# The volume per atom and density of states near the Fermi level of crystals that contain germanium

This table holds calculated values, not measured ones: the volume per atom and density of states near the Fermi level of 13 crystals that contain germanium, obtained with LDA in SIESTA.

```
crystal             structure  volume per atom (Å³)  DOS within 0.2 eV of the Fermi level (states/eV per atom)
ZrGe2                    Cmcm                  17.6                                                       0.25
Si4Ge2PbC3               Imm2                  15.9                                                       0.18
SrGeSe3      cubic perovskite                  25.4                                                       0.51
GePbCS                    R3m                  18.3                                                       0.47
Ni3PdSi2Ge2                Pm                  12.9                                                       0.27
Si2GeC2                   R3m                  12.3                                                       0.21
GaInGeTe4               I-4m2                  28.2                                                       0.53
NiPtGe2                P2_1/m                  14.5                                                       0.35
HfTaGe2                P4/mmm                  18.0                                                       0.49
NbSi4Ge4C                 R3m                  18.9                                                       0.41
Hf2Si3GeC4                R3m                  13.3                                                       0.17
TiGe                     R-3m                  17.8                                                       0.92
HfSi4Ge4C                 R3m                  18.9                                                       0.43
```

I find the largest volume per atom for GaInGeTe4, 28.2 Å³, and the smallest for Si2GeC2, 12.3 Å³. A higher density of states near the Fermi level usually goes with a larger volume per atom here. TiGe and NbSi4Ge4C go against this: with 0.92 states/eV per atom against 0.41 states/eV per atom, TiGe has the higher density of states near the Fermi level, while its volume per atom (17.8 Å³) is smaller than that of NbSi4Ge4C (18.9 Å³). A further exception is Ni3PdSi2Ge2. Its density of states near the Fermi level is higher than that of Si4Ge2PbC3 (0.27 states/eV per atom against 0.18 states/eV per atom), yet its volume per atom is smaller (12.9 Å³ against 15.9 Å³). Of the crystals in the table, 6 contain silicon. Their mean volume per atom is 15.4 Å³, while the others average 20.0 Å³.